Computed distance to the site's neighbours and change in volume per atom of tin-doped crystals that contain arsenic

I calculated the distance to the site's neighbours and change in volume per atom of 7 tin-doped crystals that contain arsenic with PBEsol in GPAW, and the results are in the table below.

| crystal | crystal structure | defect | mean distance to neighbours (Å) | change in volume (%) |
|---|---|---|---|---|
| GaAlAs2 | R3m | Sn-doped, cell of 28 atoms | 2.59 | 1.807 |
| Ga2InBAs4 | Pm | Sn-doped, cell of 32 atoms | 2.68 | 1.762 |
| AlGa2As3 | Imm2 | Sn-doped, +0.75% biaxial strain in the (001) plane, cell of 30 atoms | 2.58 | 1.246 |
| Ga6Sb5As | Cm | Sn-doped, cell of 36 atoms | 2.82 | 1.781 |
| In3AsP2 | Pmm2 | Sn-doped, cell of 24 atoms | 2.74 | 2.631 |
| GaAs | zinc blende | Sn-doped, cell of 32 atoms | 2.56 | 1.462 |
| Ga5Sb3As2 | R3m | Sn-doped, cell of 30 atoms | 2.58 | −0.140 |

Sn-doped Ga6Sb5As has the largest distance to the site's neighbours in the table, 2.82 Å, and Sn-doped GaAs the smallest, 2.56 Å. As a rule, a larger distance to the site's neighbours goes with a larger change in volume per atom in this table, with some exceptions. This does not hold for Sn-doped Ga5Sb3As2 and Sn-doped GaAs. Although Sn-doped Ga5Sb3As2 has a larger distance to the site's neighbours, 2.58 Å against 2.56 Å, its change in volume per atom of −0.140 % is smaller than the 1.462 % of Sn-doped GaAs. With distances to the site's neighbours of 2.59 Å and 2.58 Å, Sn-doped GaAlAs2 and Sn-doped Ga5Sb3As2 hardly differ in this respect. In change in volume per atom, though, they are clearly apart: 1.807 % for Sn-doped GaAlAs2 and −0.140 % for Sn-doped Ga5Sb3As2.